Formation energy and density calculated for crystals that contain boron

The formation energy and density shown here were obtained from r2SCAN calculations in VASP for 18 crystals that contain boron.

| crystal | structure | formation energy (eV/atom) | density (g/cm³) |
|---|---|---|---|
| InTlB2O6 | R-3 | −2.02 | 6.573 |
| ScAlB2N4 | P3m1 | −0.96 | 3.418 |
| ScPt3B | Pm-3m | −0.68 | 14.042 |
| VB2 | P6_3/mmc | −0.67 | 4.841 |
| BNO4 | P3_121 | −0.65 | 3.250 |
| VMn3Al2B4 | Cm | −0.43 | 5.679 |
| B4AsN3 | Cm | −0.41 | 4.315 |
| Mo2B | I4/mcm | −0.32 | 9.209 |
| Ni2B | I4/mcm | −0.29 | 8.318 |
| CoNiB2 | P2_1/m | −0.28 | 7.451 |
| CoNi2B3 | Cmcm | −0.26 | 7.408 |
| B2Se3 | P3_121 | −0.05 | 3.894 |
| AlIn2BSb2As2 | Amm2 | −0.02 | 5.291 |
| B7Sb3P4 | R3m | 0.03 | 4.658 |
| In3BSb2As2 | Amm2 | 0.03 | 5.669 |
| Al4GaB3Sb8 | Cm | 0.13 | 4.901 |
| MgB | P6_3/mmc | 0.24 | 2.214 |
| InB4Sb5 | R3m | 0.36 | 5.857 |

The density ranged from 2.214 g/cm³ for MgB to 14.042 g/cm³ for ScPt3B. Across the table, the formation energy did not follow the density in any clear way.